**Computed values for crystals that contain silver: volume per atom and band gap**

This table covers 6 crystals that contain silver. For each, the volume per atom and band gap were computed with r2SCAN. VASP was used.

| crystal | structure | volume per atom (Å³) | band gap (eV) |
|---|---|---|---|
| Ag6SnSb | Pmm2 | 19.14 | 0.000 |
| Cd2CuAg3I8 | C2 | 37.09 | 1.862 |
| InAg7O4 | R-3m | 18.22 | 0.624 |
| Al9CuAg2 | P4/mmm | 15.84 | 0.000 |
| Ag5HgSbO6 | P-31c | 14.52 | 0.000 |
| Cu3AgO2 | Cmce | 14.21 | 0.700 |

For these crystals, the volume per atom cannot be told from the band gap. No clear relation is found. If only the 3 crystals that contain copper are taken, the mean band gap is 0.854 eV. For the others, the mean is 0.208 eV.